For 8 crystals of two elements, we calculated the net spin moment per atom and density of states near the Fermi level with HLE17, using VASP. The results are collected in the table. For the structure relaxation, PBEsol was used, which is not the method behind the values shown here. You do not need a calculation for the mean atomic mass: it is determined by the formula alone.

```
crystal   structure  mean atomic mass (u)  net moment per atom (μB)  DOS within 0.2 eV of the Fermi level (states/eV per atom)
Co8Pt        I4/mmm                  74.1                       1.6                                                       0.78
Mn3Ga4         Immm                  63.4                       1.4                                                       0.45
AlCo3    Cu3Au type                  50.9                       1.1                                                       0.61
Fe3N          P-6m2                  45.4                       1.6                                                       0.99
Al3Co4       I4/mmm                  45.2                       0.7                                                       0.62
Al3Fe4       I4/mmm                  43.5                       1.3                                                       0.42
Mn3B4          Immm                  29.7                       1.0                                                       0.28
VO2          rutile                  27.6                       0.3                                                       0.44
```

As a tendency, a crystal with a larger net spin moment per atom also has a higher mean atomic mass. Not every pair fits. Take Fe3N (net spin moment per atom 1.6 μB, mean atomic mass 45.4 u) and Mn3Ga4 (net spin moment per atom 1.4 μB, mean atomic mass 63.4 u): Fe3N has the larger net spin moment per atom, yet its mean atomic mass is lower.